Minimum direct gaps for a set of crystals of three elements

The minimum direct gaps shown below were computed for 13 crystals of three elements using r2SCAN+D3(BJ) in GPAW. Before these calculations, the crystal structures had been relaxed with PBE+D3(BJ). The mean atomic mass listed in the table follows from the formula alone and was not computed.

```json
[
  {"crystal": "AlHO2", "structure": "Pnma", "mean atomic mass (u)": 15, "minimum direct gap (eV)": 6.713},
  {"crystal": "SiPCl", "structure": "Ima2", "mean atomic mass (u)": 32, "minimum direct gap (eV)": 1.849},
  {"crystal": "Ge2CO2", "structure": "I-4m2", "mean atomic mass (u)": 38, "minimum direct gap (eV)": 1.899},
  {"crystal": "AlGa5N6", "structure": "P-6m2", "mean atomic mass (u)": 38, "minimum direct gap (eV)": 2.228},
  {"crystal": "Al8Se5S3", "structure": "P3m1", "mean atomic mass (u)": 44, "minimum direct gap (eV)": 2.740},
  {"crystal": "SiAsCl", "structure": "Ima2", "mean atomic mass (u)": 46, "minimum direct gap (eV)": 1.371},
  {"crystal": "AgIO4", "structure": "I-42m", "mean atomic mass (u)": 50, "minimum direct gap (eV)": 1.303},
  {"crystal": "GeSeS", "structure": "P3m1", "mean atomic mass (u)": 61, "minimum direct gap (eV)": 1.064},
  {"crystal": "SbSBr", "structure": "Pnma", "mean atomic mass (u)": 78, "minimum direct gap (eV)": 2.099},
  {"crystal": "GeSnAs2", "structure": "P3m1", "mean atomic mass (u)": 85, "minimum direct gap (eV)": 0.448},
  {"crystal": "ZnHg2Se3", "structure": "C2", "mean atomic mass (u)": 117, "minimum direct gap (eV)": 1.134},
  {"crystal": "LiAuI4", "structure": "P2_1/c", "mean atomic mass (u)": 119, "minimum direct gap (eV)": 0.744},
  {"crystal": "Bi2Te2O", "structure": "P4/nmm", "mean atomic mass (u)": 138, "minimum direct gap (eV)": 1.004}
]
```

Of all entries, AlHO2 shows the largest minimum direct gap and GeSnAs2 the smallest. The mean atomic mass and the minimum direct gap broadly move in opposite directions: where the mean atomic mass is higher, the minimum direct gap is usually smaller. An example of an exception is provided by Al8Se5S3 and SiPCl. The mean atomic mass is higher for Al8Se5S3 (44 u) than for SiPCl (32 u), but the minimum direct gap is larger for Al8Se5S3, at 2.740 eV against 1.849 eV. The 3 crystals that contain aluminium have a mean minimum direct gap of 3.894 eV, compared with 1.292 eV for the rest.